## Calculated mean nearest-neighbour distance and density of states near the Fermi level for crystals that contain molybdenum

Below are the mean nearest-neighbour distance and density of states near the Fermi level of 13 crystals that contain molybdenum. We calculated them with TPSS, using VASP. Bear in mind that the mean atomic mass is not a computed value. The formula fixes it.

| crystal | structure | mean atomic mass (u) | mean nearest-neighbour distance (Å) | DOS within 0.2 eV of the Fermi level (states/eV per atom) |
|---|---|---|---|---|
| MoSiC2 | P-4m2 | 37 | 1.94 | 0.71 |
| CrMoN2 | P-3m1 | 44 | 2.07 | 0.67 |
| TiAl2Mo | Pmmm | 49 | 2.71 | 0.55 |
| Al3Mo2 | Fmmm | 55 | 2.68 | 0.43 |
| MoN | WC type | 55 | 2.19 | 0.56 |
| HfMoN2 | P-3m1 | 76 | 2.23 | 0.27 |
| Ru3MoSi2 | P4/mmm | 76 | 2.53 | 0.39 |
| WMoN2 | P-3m1 | 77 | 2.19 | 0.45 |
| Ti2TaMo3 | P4/mmm | 94 | 2.74 | 1.53 |
| TaNb2Mo3 | P4/mmm | 109 | 2.78 | 0.61 |
| TaMo3 | Pm-3n | 117 | 2.62 | 0.87 |
| TaW2Mo3 | P4/mmm | 139 | 2.74 | 0.49 |
| W3Mo2 | Fmmm | 149 | 2.74 | 0.53 |

TaNb2Mo3 has the largest mean nearest-neighbour distance in the table, at 2.78 Å. MoSiC2 has the smallest mean nearest-neighbour distance, at 1.94 Å. On the whole, a crystal with a larger mean nearest-neighbour distance also has a higher mean atomic mass. This is a tendency, not a law. Compare TiAl2Mo and WMoN2. TiAl2Mo has the larger mean nearest-neighbour distance, 2.71 Å against 2.19 Å. But its mean atomic mass, 49 u, is lower than the 77 u of WMoN2. TiAl2Mo and TaW2Mo3 have almost the same mean nearest-neighbour distance: 2.71 Å and 2.74 Å. Their mean atomic mass differs clearly, 49 u against 139 u.